For 13 crystals of space group I422, the bulk modulus and mean nearest-neighbour distance listed here were obtained from calculations with PET-OMat-S, carried out in UPET 0.3.1.

| crystal | bulk modulus (GPa) | mean nearest-neighbour distance (Å) |
|---|---|---|
| Ta4NiPt | 221.5 | 2.63 |
| Ga4CuIr | 110.7 | 2.62 |
| Al4CuAu | 97.8 | 2.64 |
| ZnAl4Pd | 94.9 | 2.63 |
| ScNbGe4 | 78.8 | 2.76 |
| Al4CuRu | 75.6 | 2.55 |
| PtRhPb4 | 75.3 | 2.98 |
| NiRhPb4 | 69.1 | 2.92 |
| In4CuPd | 66.0 | 2.83 |
| ScNbSn4 | 61.5 | 2.96 |
| In4CuAu | 61.4 | 2.88 |
| AuRhPb4 | 61.4 | 3.00 |
| ScNbPb4 | 55.8 | 3.04 |

The values of bulk modulus lie between 55.8 GPa, found for ScNbPb4, and 221.5 GPa, found for Ta4NiPt. In general, a larger mean nearest-neighbour distance is accompanied by a lower bulk modulus, though the relation is not strict.

The tendency does not hold for Al4CuAu and Al4CuRu. With a mean nearest-neighbour distance of 2.64 Å, Al4CuAu lies above Al4CuRu at 2.55 Å, yet the bulk modulus of Al4CuAu is higher, with 97.8 GPa against 75.6 GPa. Another departure concerns PtRhPb4 and In4CuAu. Although PtRhPb4 possesses the larger mean nearest-neighbour distance of the two, 2.98 Å as opposed to 2.88 Å, its bulk modulus of 75.3 GPa is higher than that of In4CuAu, which is 61.4 GPa. With respect to mean nearest-neighbour distance, Ta4NiPt and Al4CuAu are almost alike, at 2.63 Å and 2.64 Å. With respect to bulk modulus, they are not: 221.5 GPa against 97.8 GPa.